**Table of elastic constant C44 and elastic constant C12 for crystals that contain magnesium**

The elastic constant C44 and elastic constant C12 shown here for 10 crystals that contain magnesium come from CHGNet 0.3.0 calculations run in the chgnet package.

| crystal | C44 (GPa) | C12 (GPa) |
|---|---|---|
| MgCrO3 (cubic perovskite) | 42.95 | 144.70 |
| Mg3CuO4 (Pm-3m) | 80.68 | 111.25 |
| MgCuO2 (P3m1) | 20.40 | 108.71 |
| MgZn4CdO6 (P3m1) | 26.47 | 86.65 |
| MgO (rock salt) | 87.73 | 82.65 |
| MgTe (zinc blende) | 6.89 | 54.75 |
| MgS (zinc blende) | 3.74 | 49.28 |
| Mg2Pd (antifluorite) | 9.13 | 36.29 |
| Mg2Cu (antifluorite) | 8.90 | 28.89 |
| MgSe (rock salt) | 1.14 | 28.63 |

The elastic constant C44 ranges from 1.14 GPa for MgSe up to 87.73 GPa for MgO. There is a general tendency here: the elastic constant C12 is mostly higher where the elastic constant C44 is higher. MgO and MgCrO3 go against the trend. With 87.73 GPa against 42.95 GPa, MgO has the higher elastic constant C44, yet its elastic constant C12 of 82.65 GPa is lower than the 144.70 GPa of MgCrO3.